## Maximum atomic spin moment and gap between filled and empty levels: results for point defects in crystals that contain silicon

The table below lists maximum atomic spin moment and gap between filled and empty levels for 9 point defects in crystals that contain silicon, calculated with PBEsol0 in VASP. Before the calculations, each structure was relaxed with PBEsol.

| crystal | crystal structure | defect | max. spin moment of an atom (μB) | gap between filled and empty levels (eV) |
|---|---|---|---|---|
| ScInSi2O7 | C2 | N-doped, cell of 33 atoms | 0.561 | 3.42 |
| Si3N4 | P31c | close pair of C dopants, cell of 28 atoms | 0.430 | 2.83 |
| Ti3SiO8 | P-4m2 | As-doped, cell of 24 atoms | 0.382 | 2.07 |
| Si3Ge3N8 | P-6 | 8.33% Al | 0.334 | 1.13 |
| SiGe | P-3m1 | Ge vacancy (next to 1 Ge and 3 Si), −1.2% biaxial strain in the (0001) plane, cell of 31 atoms | 0.000 | 0.00 |
| ZnSiN2 | R3m | N vacancy (next to 3 Si and 1 Zn), −1.2% biaxial strain in the (0001) plane, cell of 27 atoms | 0.096 | 0.00 |
| Zr3Si3N8 | R3 | 6.25% S | 0.155 | 0.00 |
| Si2GeO6 | C2 | In-doped, cell of 36 atoms | 0.175 | 0.00 |
| Si2GeN4 | Imma | Ge vacancy, cell of 27 atoms | 0.480 | 0.00 |

The largest maximum atomic spin moment in the table belongs to N-doped ScInSi2O7 at 0.561 μB, the smallest to the Ge vacancy in SiGe at 0.000 μB. Maximum atomic spin moment generally follows gap between filled and empty levels: crystals whose gap between filled and empty levels is larger mostly have a larger maximum atomic spin moment. An exception: Si3Ge3N8 with 8.33% Al has a gap between filled and empty levels of 1.13 eV against 0.00 eV for the Ge vacancy in Si2GeN4, so the larger value, but a maximum atomic spin moment of 0.334 μB against 0.480 μB, which is smaller.